For 6 crystals that contain oxygen, the maximum atomic spin moment and band gap on the k-point mesh given here were computed at the PBE+U level using VASP. Zero stands for any gap under 0.1 eV.

| crystal | structure | max. spin moment of an atom (μB) | gap on the k-point mesh (eV) |
|---|---|---|---|
| Mn3ZnAg4O8 | C2/m | 3.92 | 0.00 |
| Sr2Lu2Mn4O11 | Cmmm | 3.83 | 0.12 |
| Ta2Zn2Co2O9 | P-3c1 | 2.71 | 2.84 |
| Sr5V2SbO10 | Cm | 1.78 | 0.84 |
| Ni5MoO8 | C2/m | 1.75 | 1.08 |
| MgCo2O4 | spinel | 0.00 | 2.30 |

Of all entries, Mn3ZnAg4O8 shows the largest maximum atomic spin moment (3.92 μB). At the other end stands MgCo2O4, with 0.00 μB. The maximum atomic spin moments and band gaps on the k-point mesh broadly run against each other: where the maximum atomic spin moment is larger, the band gap on the k-point mesh is mostly smaller. One departure concerns Ta2Zn2Co2O9 and Ni5MoO8. The maximum atomic spin moment is 2.71 μB for Ta2Zn2Co2O9 and 1.75 μB for Ni5MoO8, while the band gap on the k-point mesh is 2.84 eV and 1.08 eV respectively, so the band gap on the k-point mesh of Ta2Zn2Co2O9 is larger despite the larger maximum atomic spin moment.